**Results for point defects in crystals that contain tantalum: gap between filled and empty levels, maximum shift of a host atom and outward shift of the neighbours**

For 10 point defects in crystals that contain tantalum, the gap between filled and empty levels, maximum shift of a host atom and outward shift of the neighbours were calculated with PBEsol, using the unnamed plane-wave code, and are collected in the following table.

```
crystal      crystal structure                                      defect  gap between filled and empty levels (eV)  max. shift of a host atom (Å)  mean outward shift of neighbours (Å)
LiTa2AgO6                   R3   O vacancy (4-fold site), cell of 39 atoms                                       0.8                            0.8                                 -0.16
Ba2TaBiO6                  R-3                 O vacancy, cell of 39 atoms                                       1.4                            0.6                                 -0.06
Ba2LaTaO6                 Pmm2   O vacancy (site 1 of 5), cell of 29 atoms                                       1.3                            0.3                                  0.23
TaAlO4                    Pbcn                Al vacancy, cell of 47 atoms                                       0.0                            0.2                                  0.16
TaGaCd2P4                 Pmm2         Ga-on-Ta antisite, cell of 32 atoms                                       0.0                            0.1                                  0.00
Ba3MgTaNbO9               P3m1  Ba vacancy (site 2 of 3), cell of 29 atoms                                       0.0                            0.1                                  0.03
K3Ta2NbO9               P4/mmm         Nb-on-Ta antisite, cell of 30 atoms                                       1.6                            0.1                                  0.00
Y2TaNbO8                    C2         Ta-on-Nb antisite, cell of 48 atoms                                       3.7                            0.0                                  0.01
KTaO3         cubic perovskite                 K vacancy, cell of 39 atoms                                       0.0                            0.0                                  0.03
TaNbP2                      Pc         Ta-on-Nb antisite, cell of 32 atoms                                       0.0                            0.0                                  0.00
```

In this table, the gap between filled and empty levels does not follow the outward shift of the neighbours in any clear way.